Here are the calculated volumes per atom for 8 crystals of space group P6_3/mmc that contain carbon, obtained with r2SCAN in the unnamed code. The mean atomic mass in the table is not a calculated result. It follows from the formula.

| crystal | volume per atom (Å³) | mean atomic mass (u) |
|---|---|---|
| BeC2 | 11.48 | 11.0 |
| ScCrC2 | 10.23 | 30.2 |
| Ti4AlC3 | 12.04 | 31.8 |
| Ti3AlC2 | 12.67 | 32.4 |
| V2AlC | 11.82 | 35.2 |
| Ti3C2 | 12.29 | 33.5 |
| Cr2AlC | 10.89 | 35.7 |
| Ti3SiC2 | 12.00 | 32.6 |

The volume per atom is largest for Ti3AlC2 (12.67 Å³) and smallest for ScCrC2 (10.23 Å³). I see no clear link between the mean atomic mass and the volume per atom here. For the 4 crystals that contain titanium, the volume per atom averages 12.25 Å³. The remaining crystals average 11.11 Å³.